Below are 16 single layers with their effective hole mass, effective electron mass and band gap. All values were calculated with PBE in GPAW 26.7.0. The structures had already been relaxed with PBEsol before any of these calculations.

```
crystal      hole mass (mₑ)  electron mass (mₑ)  band gap (eV)
NaBiCl4                2.77               0.599          2.847
LiBiCl4                1.22               0.535          2.892
Sb2Te2S                0.34               0.124          0.882
Hf2SnS6                0.37               0.453          1.016
AlGa2In3Se6            2.62               0.184          1.903
Hf2SnS3O3              0.37               1.142          1.263
HgSbSe3                0.27               0.143          0.606
Hf2SnS5O               0.34               0.394          1.080
As2Te3                 0.32               1.211          0.776
Ge5SnTe3Se3            0.15               0.112          0.661
HgSbSe2S               0.27               0.217          0.799
Ga3H2N3                1.40               0.506          0.980
HgSbS3                 0.46               0.390          1.284
Ge5SnSe3O3             0.73               1.413          1.544
Ga3As3H2               0.14               0.097          0.826
Al2GaIn3Se6            2.72               0.200          2.017
```

The effective hole mass is largest for NaBiCl4, at 2.77 mₑ, and smallest for Ga3As3H2, at 0.14 mₑ. Broadly, the larger the effective hole mass, the larger the band gap, though the rule is not strict. Ga3H2N3 has a larger effective hole mass than Hf2SnS3O3 (1.40 mₑ against 0.37 mₑ), but its band gap, 0.980 eV, is smaller than that of Hf2SnS3O3, 1.263 eV. The mean effective hole mass is 1.72 mₑ for the 4 crystals that contain gallium and 0.63 mₑ for all the others.